For 7 crystals of space group P312 that contain oxygen I computed the density and lattice parameter a using PET-OMAD-S+D3(BJ) as implemented in UPET. The values are collected below. The column with mean atomic mass is taken from the formula, not from any calculation.

```
crystal   density (g/cm³)  mean atomic mass (u)  a (Å)
Si3GeO8              2.49                  23.7   5.01
GaBiSO6              6.78                  45.2   4.87
GeSn3O8              3.61                  46.4   5.43
GaBiSeO6             7.08                  50.4   5.00
GaBiTeO6             7.19                  55.8   5.20
Hf3GeO8              3.88                  61.3   6.01
GaWBiO6              8.28                  62.1   5.14
```

As a rule, a higher mean atomic mass goes with a higher density in this table. Compare Hf3GeO8 with GaBiSeO6: the first has the higher mean atomic mass (61.3 u against 50.4 u) and still the lower density (3.88 g/cm³ against 7.08 g/cm³).

Its heavier atoms would make Hf3GeO8 denser than GaBiSeO6, but the larger volume per atom of Hf3GeO8, 26.2 Å³ against 11.8 Å³, reverses this. Of all entries, GaWBiO6 comes out with the highest density (8.28 g/cm³), while Si3GeO8 has the lowest (2.49 g/cm³). Some of these crystals exist only on paper, and calculations like these do not show which of them can be made.